**Point defects in crystals that contain zinc: calculated change in volume per atom and maximum gap near the Fermi level**

The table lists the change in volume per atom and maximum gap near the Fermi level of 10 point defects in crystals that contain zinc, calculated at the r2SCAN level with the unnamed code.

| crystal | crystal structure | defect | change in volume (%) | max. gap near the Fermi level (eV) |
|---|---|---|---|---|
| MgZn5Te3S3 | Pm | Ga-doped, cell of 24 atoms | 1.552 | 1.113 |
| ZnCdO2 | P-4m2 | Al-doped, cell of 32 atoms | −0.722 | 0.453 |
| ZnCd3Te2Se2 | P3m1 | Al-doped, cell of 32 atoms | 1.260 | 0.415 |
| TiZnO3 | R-3 | Ag-doped, cell of 40 atoms | 1.710 | 2.408 |
| Zn3P2 | P4_2/nmc | Ag-doped, cell of 40 atoms | 0.284 | 0.576 |
| ZnAg2SiS4 | Pc | Se-doped, cell of 32 atoms | 0.888 | 2.169 |
| Cu2ZnSnSe4 | I-4 | Cl-doped, cell of 40 atoms | 0.602 | 0.334 |
| ScZn3AlO6 | R3m | Ga-doped, cell of 44 atoms | 0.584 | 2.452 |
| MgZnO2 | P3m1 | 5.56% N | 0.336 | 1.226 |
| Mg2Zn3S5 | R3m | Se-doped, cell of 30 atoms | 0.989 | 2.886 |

For the crystals listed, the change in volume per atom shows no evident dependence on the maximum gap near the Fermi level. The maximum gap near the Fermi level of Ag-doped TiZnO3 (2.408 eV) is close to that of Ga-doped ScZn3AlO6 (2.452 eV), whereas their change in volume per atom values, 1.710 % and 0.584 %, are distinctly different.